The following table lists 8 point defects in crystals that contain aluminium together with their gap between filled and empty levels and defect formation energy, values that were obtained from PBEsol calculations carried out in SIESTA 5.4.2.

| crystal | crystal structure | defect | gap between filled and empty levels (eV) | defect formation energy (eV) |
|---|---|---|---|---|
| AlGaIn2N4 | I-4 | Al-on-In antisite (site 2 of 2), cell of 32 atoms | 1.18 | -2.65 |
| ScAlInN3 | P3m1 | Al-on-In antisite, cell of 24 atoms | 1.51 | -2.62 |
| GaAl3As4 | R3m | Ga-on-Al antisite (site 1 of 3), −2% biaxial strain in the (0001) plane, cell of 32 atoms | 1.19 | 0.27 |
| AlIn3N4 | P-43m | N vacancy, cell of 31 atoms | 0.00 | 2.34 |
| AlGa2P3 | Imm2 | Ga interstitial, cell of 31 atoms | 0.00 | 3.48 |
| Al6As5P | Cm | Al-on-As antisite (site 2 of 3), cell of 36 atoms | 0.00 | 3.94 |
| ScZnAlO4 | R3m | Zn vacancy, cell of 27 atoms | 0.00 | 6.39 |
| Al3GaO6 | Cm | O vacancy (site 6 of 6), cell of 29 atoms | 2.55 | 6.65 |

The mean gap between filled and empty levels is 1.23 eV among the 4 crystals that contain gallium and 0.38 eV among those that do not. No clear relation between the gap between filled and empty levels and the defect formation energy emerges from these results.

Here the defects carry no charge, and their energies are defined with respect to atoms exchanged with the pure elements.